# Computed values: formation energy, minimum optical phonon frequency, elastic constant C33 and Young's modulus of crystals of space group R3m

The table lists the formation energy, minimum optical phonon frequency, elastic constant C33 and Young's modulus of 15 crystals of space group R3m. All values were calculated with PBEsol in GPAW.

| crystal | formation energy (eV/atom) | min. optical phonon at Γ (cm⁻¹) | C33 (GPa) | Young's modulus (GPa) |
|---|---|---|---|---|
| MoSiC2 | 0.2960 | 134.17 | 431.92 | 253 |
| TaSiC2 | 0.1072 | 136.96 | 398.90 | 240 |
| VCoNiSi3 | −0.4999 | 146.68 | 350.74 | 249 |
| AlInO3 | −2.3150 | 178.97 | 323.90 | 230 |
| MgZnO2 | −2.0450 | 115.35 | 220.82 | 114 |
| BeGeAsP | −0.1459 | 79.57 | 168.66 | 127 |
| GaAlSb2 | −0.1279 | 44.02 | 104.92 | 76 |
| ZnCdSe2 | −0.5935 | 41.13 | 102.69 | 55 |
| MgPbTeSe | −0.7071 | 63.95 | 79.71 | 68 |
| MnCdTeSe | −0.2203 | 35.01 | 67.39 | 38 |
| InCdBiTe | −0.1449 | 24.78 | 67.31 | 40 |
| Ge4TeSe3 | −0.1987 | 53.62 | 56.51 | 79 |
| GeSnTeS | −0.2662 | 72.19 | 54.71 | 73 |
| AgAuI2 | −0.1896 | 15.81 | 51.51 | 19 |
| CaLi4MgSi2 | −0.2366 | 117.85 | 21.03 | 45 |

The elastic constant C33 is highest for MoSiC2 and lowest for CaLi4MgSi2. The values are 431.92 GPa and 21.03 GPa. Crystals with a higher elastic constant C33 mostly have a higher Young's modulus as well. ZnCdSe2 is an exception. Its elastic constant C33 is higher than that of Ge4TeSe3, 102.69 GPa against 56.51 GPa. Yet its Young's modulus is lower, 55 GPa against 79 GPa. The crystals that contain silicon number 4. They have a mean elastic constant C33 of 300.65 GPa. For the rest it is 118.01 GPa. Not every crystal here is known to be makeable. Some exist only on paper. Calculations like these cannot settle that.